**Computed volume per atom and formation energy of crystals of three elements**

The values below were calculated, not measured. They cover volume per atom and formation energy for 9 crystals of three elements and were obtained with PBE in VASP 6.6.1.

| crystal | structure | volume per atom (Å³) | formation energy (eV/atom) |
|---|---|---|---|
| Li2ZnO2 | P2_1/c | 10.7 | -1.629 |
| Zn2CdTe3 | Cm | 31.7 | -0.442 |
| Nd2VB2 | Pnma | 20.3 | 0.211 |
| La2Al7Ni | I4_1md | 20.3 | -0.498 |
| V2Cr3Si3 | Ibam | 12.3 | -0.427 |
| SiCO4 | F-43m | 13.5 | -1.670 |
| MnPd4Rh | Pnma | 14.8 | -0.089 |
| LuScN2 | C2/m | 12.5 | -1.881 |
| Be3Fe20C6 | Fm-3m | 9.5 | 0.029 |

The data gave no sign of a clear link between volume per atom and formation energy. At the top of the range in volume per atom stood Zn2CdTe3 with 31.7 Å³, and at the bottom Be3Fe20C6 with 9.5 Å³. V2Cr3Si3 and LuScN2 had nearly the same volume per atom (12.3 Å³ and 12.5 Å³) but clearly different formation energy: -0.427 eV/atom against -1.881 eV/atom.